We begin with a table of 10 films with (11-20) faces. It shows the ionisation energy, electron affinity and minimum direct gap of each crystal, calculated in GPAW with PBEsol.

```
crystal,crystal structure,film,ionisation energy (eV),electron affinity (eV),minimum direct gap (eV)
SrCdF4(11-20),R-3m,4.0 Å,7.112,2.657,4.5
MgCdSeS(11-20),P3m1,4.2 Å,6.364,3.605,2.8
CdS(11-20),–,"8 Å, S at the surface",6.121,4.270,1.9
InAgSeS(11-20),R3m,3.8 Å,6.111,3.576,2.5
CdPbTeSe(11-20),P3m1,4.6 Å,5.214,3.294,2.2
AlBN2(11-20),R3m,8.5 Å,5.067,2.656,2.6
In2CS(11-20),R3m,7.6 Å,4.984,4.391,0.7
NaBiS2(11-20),R-3m,12.0 Å,4.791,3.226,1.6
AlBP2(11-20),P3m1,13.9 Å,4.563,4.187,0.7
Ge(11-20),R-3,"12.3 Å, H-capped",4.264,3.986,0.5
```

In most cases, a crystal whose ionisation energy is higher also has a minimum direct gap that is larger. The tendency does not hold for every pair. Compare CdS(11-20) and AlBN2(11-20): CdS(11-20) has the higher ionisation energy (6.121 eV against 5.067 eV), while its minimum direct gap is smaller (1.9 eV against 2.6 eV). Although AlBN2(11-20) and In2CS(11-20) have almost equal ionisation energy, 5.067 eV and 4.984 eV, their values of minimum direct gap are clearly different, 2.6 eV and 0.7 eV. It is useful to divide the table into two groups. For the 4 crystals that contain cadmium, the mean ionisation energy is 6.203 eV. For the other crystals it is 4.963 eV.